**Results for crystals of space group R-3m: volume per atom and density**

Calculations with PBE, carried out in the unnamed code, gave the volume per atom and density of 10 crystals of space group R-3m shown in the table. The mean atomic mass in the table was obtained from the chemical formula and was not a result of the calculations.

| crystal | volume per atom (Å³) | mean atomic mass (u) | density (g/cm³) |
|---|---|---|---|
| Ta6Mo | 17.87 | 168.8 | 15.69 |
| InOs | 17.39 | 152.5 | 14.56 |
| InPd | 18.08 | 110.6 | 10.16 |
| K3W2 | 40.46 | 97.0 | 3.98 |
| Y2As | 29.02 | 84.2 | 4.82 |
| Zr3H2 | 14.45 | 55.1 | 6.33 |
| Na2ZrO2 | 15.87 | 33.8 | 3.54 |
| Al3C2 | 11.49 | 21.0 | 3.03 |
| Be2H3 | 5.57 | 4.2 | 1.25 |
| LiH2 | 6.62 | 3.0 | 0.75 |

Crystals with a larger volume per atom generally had a higher mean atomic mass, although the trend was not strict. The trend was broken by K3W2 and Ta6Mo: although the volume per atom was larger for K3W2 (40.46 Å³) than for Ta6Mo (17.87 Å³), the mean atomic mass of K3W2 was lower, at 97.0 u against 168.8 u. Another exception concerned Y2As and InOs. The volume per atom of Y2As, 29.02 Å³, was larger than the 17.39 Å³ of InOs, whereas its mean atomic mass, 84.2 u, was lower than the 152.5 u found for InOs.